## A table of ionisation energy, electron affinity and mean nearest-neighbour distance for films with (010) faces

The table below collects the ionisation energy, electron affinity and mean nearest-neighbour distance of 16 films with (010) faces, all of them calculated with PBEsol in the unnamed code.

| crystal | crystal structure | film | ionisation energy (eV) | electron affinity (eV) | mean nearest-neighbour distance (Å) |
|---|---|---|---|---|---|
| Al2SiGeO7(010) | Cm | 11.8 Å | 7.135 | 4.213 | 1.7144 |
| Si6Sb2N4O3(010) | – | 8 Å, Sb at the surface | 4.181 | 2.829 | 1.7565 |
| Nb2O5(010) | Pmmn | 19.3 Å | 5.817 | 4.685 | 1.8613 |
| ZrHfO4(010) | Pmmn | 3.6 Å | 6.165 | 2.510 | 1.9790 |
| MgZnO2(010) | C2/m | 4.5 Å | 4.463 | 4.283 | 2.0225 |
| Sc2AlInN4(010) | Cm | 7.8 Å | 4.063 | 3.555 | 2.0493 |
| SrTaNO2(010) | Pmc2_1 | 23.0 Å | 5.563 | 4.159 | 2.0523 |
| ZrO2(010) | Pca2_1 | 10.1 Å | 7.080 | 3.747 | 2.0576 |
| PdS2(010) | Pbca | 5.6 Å | 5.564 | 4.874 | 2.1538 |
| HgP4(010) | P2_1/c | 15.6 Å | 4.925 | 4.519 | 2.2597 |
| RuPSe(010) | P2_1/c | 5.9 Å | 4.947 | 4.720 | 2.2988 |
| Ga3InSbAs3(010) | Cm | 4.2 Å | 5.118 | 3.712 | 2.4566 |
| Hg3SeS2(010) | Cm | 19.0 Å | 5.360 | 5.247 | 2.5301 |
| In3AsP2(010) | Imm2 | 12.6 Å | 5.051 | 4.251 | 2.5457 |
| Ge3Sn3Te3SeS2(010) | Cm | 12.4 Å | 4.723 | 4.061 | 2.6167 |
| ZnCdTe2(010) | Cm | 6.6 Å | 5.225 | 3.676 | 2.6408 |

If one sets the ionisation energy against the mean nearest-neighbour distance, no consistent pattern emerges for these crystals. Among these crystals the mean nearest-neighbour distance is largest for ZnCdTe2(010), at 2.6408 Å, and smallest for Al2SiGeO7(010), at 1.7144 Å. Sc2AlInN4(010) and ZrO2(010) have nearly the same mean nearest-neighbour distance, 2.0493 Å and 2.0576 Å, but their ionisation energies differ clearly, at 4.063 eV and 7.080 eV.